**Crystals of space group P2/m and their mean nearest-neighbour distance and formation energy**

Let's start with the table. It has 10 crystals of space group P2/m, and the mean nearest-neighbour distance and formation energy for each come from calculations with rev-vdW-DF2 in VASP.

```
crystal      mean nearest-neighbour distance (Å)  formation energy (eV/atom)
GeSnSb8Te14                                3.046                      −0.146
BiSbTe2Se                                  3.026                      −0.239
TaPtTe4                                    2.749                      −0.212
HfNbTe2Se2                                 2.699                      −0.806
ZrHfTa2Se8                                 2.624                      −1.053
Zr2HfVSe8                                  2.623                      −1.156
TaPt2SnSe8                                 2.581                      −0.398
MnCdCl4                                    2.557                      −1.190
TiMoCl4                                    2.470                      −1.177
MoSnS4                                     2.448                      −0.549
```

Among these crystals, GeSnSb8Te14 has the highest formation energy, −0.146 eV/atom, while MnCdCl4 has the lowest, −1.190 eV/atom. If you sort by formation energy, you'll see that the mean nearest-neighbour distance mostly goes up along with it, so a higher formation energy tends to come with a larger mean nearest-neighbour distance. Against the trend, MoSnS4 has a higher formation energy than Zr2HfVSe8, −0.549 eV/atom against −1.156 eV/atom, and a mean nearest-neighbour distance that is smaller, 2.448 Å against 2.623 Å. For the formation energy, the 4 crystals that contain tellurium give a mean of −0.351 eV/atom, and all the others a mean of −0.920 eV/atom.